**Crystals of space group P4/mmm: maximum zone-centre phonon frequency without LO shift and elastic constant C13**

Calculations with r2SCAN in the unnamed plane-wave code gave the maximum zone-centre phonon frequency without LO shift and elastic constant C13 of the 9 crystals of space group P4/mmm in this table.

| crystal | max. phonon at Γ, no LO shift (cm⁻¹) | C13 (GPa) |
|---|---|---|
| LaSc2S4I | 308.24 | 31.9 |
| ZnSnPF | 372.81 | 40.9 |
| BaHfZn2 | 155.19 | 41.6 |
| Lu2Ga8Cu | 224.30 | 54.1 |
| TaWSi2Ge2 | 407.80 | 95.5 |
| YInN2 | 478.71 | 103.6 |
| SrGe2PbO6 | 692.73 | 131.7 |
| Nb4CN3 | 601.83 | 135.5 |
| Zr2TiTaN4 | 563.08 | 136.7 |

Of these, SrGe2PbO6 has the highest maximum zone-centre phonon frequency without LO shift (692.73 cm⁻¹) and BaHfZn2 the lowest maximum zone-centre phonon frequency without LO shift (155.19 cm⁻¹). As a tendency, the elastic constant C13 is higher where the maximum zone-centre phonon frequency without LO shift is higher. An exception: LaSc2S4I has a higher maximum zone-centre phonon frequency without LO shift than BaHfZn2 (308.24 cm⁻¹ against 155.19 cm⁻¹), and still its elastic constant C13 of 31.9 GPa is lower than that of BaHfZn2, 41.6 GPa. Those that contain nitrogen, 3 in all, average 547.87 cm⁻¹ in maximum zone-centre phonon frequency without LO shift. The remaining crystals average 360.18 cm⁻¹.